## Calculated electron affinity, ionisation energy, band gap and mean nearest-neighbour distance of films with (100) faces

For 7 films with (100) faces, the electron affinity, ionisation energy, band gap and mean nearest-neighbour distance come from calculations with PBEsol in GPAW 26.7.0. The table collects them.

```
crystal      crystal structure    film  electron affinity (eV)  ionisation energy (eV)  band gap (eV)  mean nearest-neighbour distance (Å)
AlPO4(100)                 I-4  10.1 Å                   4.502                   8.417            3.9                                1.585
SiO2(100)               rutile  14.7 Å                   3.977                   8.539            4.6                                1.757
ZrGeO4(100)              I-4m2   3.8 Å                   4.516                   7.783            3.3                                1.871
MgGeO3(100)               Pnma  10.3 Å                   4.280                   6.386            2.1                                1.888
SnO2(100)                 I4/m  16.0 Å                   6.382                   7.176            0.8                                2.043
PbClF(100)              P4/nmm   8.1 Å                   2.956                   6.716            3.8                                2.509
PbBr2(100)              rutile  14.1 Å                   3.863                   6.532            2.7                                2.895
```

As a tendency, the band gap is larger in crystals whose ionisation energy is higher. SnO2(100) and PbBr2(100) go against this. SnO2(100) has a higher ionisation energy (7.176 eV against 6.532 eV), yet its band gap is smaller (0.8 eV against 2.7 eV). The largest band gap belongs to SiO2(100), at 4.6 eV. The smallest belongs to SnO2(100), at 0.8 eV.